Using PET-OMat-S calculations run in UPET 0.3.1, the surface energy and mean nearest-neighbour distance were determined for 16 films with (110) faces that contain palladium. The results are shown below.

```json
[
  {"crystal": "NiPd(110)", "crystal structure": "P4/mmm", "film": "3.8 Å", "surface energy (J/m²)": 1.71, "mean nearest-neighbour distance (Å)": 2.495},
  {"crystal": "Fe2CoPd(110)", "crystal structure": "P4/mmm", "film": "7.6 Å", "surface energy (J/m²)": 1.99, "mean nearest-neighbour distance (Å)": 2.464},
  {"crystal": "FeCo2Pd(110)", "crystal structure": "P4mm", "film": "5.6 Å", "surface energy (J/m²)": 2.07, "mean nearest-neighbour distance (Å)": 2.453},
  {"crystal": "PdBiSb(110)", "crystal structure": "P-1", "film": "9.4 Å", "surface energy (J/m²)": 0.40, "mean nearest-neighbour distance (Å)": 2.741},
  {"crystal": "NiPdSi2(110)", "crystal structure": "P4mm", "film": "9.1 Å", "surface energy (J/m²)": 0.75, "mean nearest-neighbour distance (Å)": 2.366},
  {"crystal": "CePdBi(110)", "crystal structure": "half-Heusler", "film": "4.9 Å", "surface energy (J/m²)": 0.59, "mean nearest-neighbour distance (Å)": 2.798},
  {"crystal": "Zr2ZnPd(110)", "crystal structure": "P4/mmm", "film": "4.8 Å", "surface energy (J/m²)": 1.41, "mean nearest-neighbour distance (Å)": 2.742},
  {"crystal": "MnCoPd2(110)", "crystal structure": "Pmmm", "film": "8.9 Å", "surface energy (J/m²)": 1.43, "mean nearest-neighbour distance (Å)": 2.573},
  {"crystal": "Cs2PdPt2Se4(110)", "crystal structure": "Fmmm", "film": "8.6 Å", "surface energy (J/m²)": 0.64, "mean nearest-neighbour distance (Å)": 2.716},
  {"crystal": "SrPdPtAs2(110)", "crystal structure": "P4/nmm", "film": "4.4 Å", "surface energy (J/m²)": 0.56, "mean nearest-neighbour distance (Å)": 2.613},
  {"crystal": "PdBi2(110)", "crystal structure": "C2/m", "film": "8.2 Å", "surface energy (J/m²)": 0.58, "mean nearest-neighbour distance (Å)": 2.792},
  {"crystal": "Mn2NiPd(110)", "crystal structure": "P4/mmm", "film": "6.1 Å", "surface energy (J/m²)": 1.59, "mean nearest-neighbour distance (Å)": 2.533},
  {"crystal": "LiPd(110)", "crystal structure": "CsCl type", "film": "10.4 Å", "surface energy (J/m²)": 1.01, "mean nearest-neighbour distance (Å)": 2.561},
  {"crystal": "Co2Pd(110)", "crystal structure": "I4/mmm", "film": "9.2 Å", "surface energy (J/m²)": 1.94, "mean nearest-neighbour distance (Å)": 2.436},
  {"crystal": "V2FePd(110)", "crystal structure": "P4/mmm", "film": "3.8 Å", "surface energy (J/m²)": 2.28, "mean nearest-neighbour distance (Å)": 2.375},
  {"crystal": "MnFePdSi(110)", "crystal structure": "F-43m", "film": "4.1 Å", "surface energy (J/m²)": 1.44, "mean nearest-neighbour distance (Å)": 2.456}
]
```

Sorting the crystals by surface energy reveals a general tendency for the mean nearest-neighbour distance to be smaller where the surface energy is higher. The trend does not hold for every pair. For NiPd(110) the surface energy is 1.71 J/m², higher than the 0.75 J/m² of NiPdSi2(110), but the mean nearest-neighbour distance of NiPd(110) is 2.495 Å, which is larger than the 2.366 Å found for NiPdSi2(110). The same kind of departure appears for CePdBi(110) and PdBiSb(110). The surface energy is higher for CePdBi(110) than for PdBiSb(110) (0.59 J/m² and 0.40 J/m²), and yet the mean nearest-neighbour distance of CePdBi(110) is larger (2.798 Å, compared with 2.741 Å). The two ends of the range in mean nearest-neighbour distance are marked by CePdBi(110), with 2.798 Å, and by NiPdSi2(110), with 2.366 Å.